Electron affinity, surface energy and minimum direct gap, films with (001) faces that contain sulfur

Listed here are 10 films with (001) faces that contain sulfur and their electron affinity, surface energy and minimum direct gap, each value calculated by Quantum ESPRESSO 7.5 with PBE.

```
crystal         crystal structure    film  electron affinity (eV)  surface energy (J/m²)  minimum direct gap (eV)
CoSbS(001)                  P2_13  11.7 Å                   4.540                    0.8                     0.22
Co2SbAsS2(001)               P2_1  17.2 Å                   4.497                    0.8                     0.40
OsS2(001)                    Pa-3   8.5 Å                   4.380                    1.3                     0.47
WSBr(001)                   F-43m  10.1 Å                   3.886                    0.3                     0.68
SnS2(001)                   Fd-3m  10.6 Å                   5.154                    0.3                     0.86
CdSbS2Cl(001)                Pnma  19.2 Å                   4.491                    0.2                     0.93
Na4SnS4(001)              P-42_1c   3.5 Å                   3.513                    0.3                     2.14
ZrSO(001)                   P2_13   8.6 Å                   2.954                    1.3                     2.26
MgS(001)                rock salt  10.4 Å                   2.691                    0.4                     3.22
La2SO6(001)                  C2/c  16.1 Å                   1.134                    0.7                     3.97
```

- Electron affinity spans from 1.134 eV for La2SO6(001) to 5.154 eV for SnS2(001).
- Minimum direct gap tends to be smaller where electron affinity is larger.
- SnS2(001) and Co2SbAsS2(001) go against this: SnS2(001) has the larger electron affinity (5.154 eV against 4.497 eV) but the larger minimum direct gap (0.86 eV against 0.40 eV).
- Crystals that contain antimony (3 of them) average 4.509 eV in electron affinity. The others average 3.387 eV.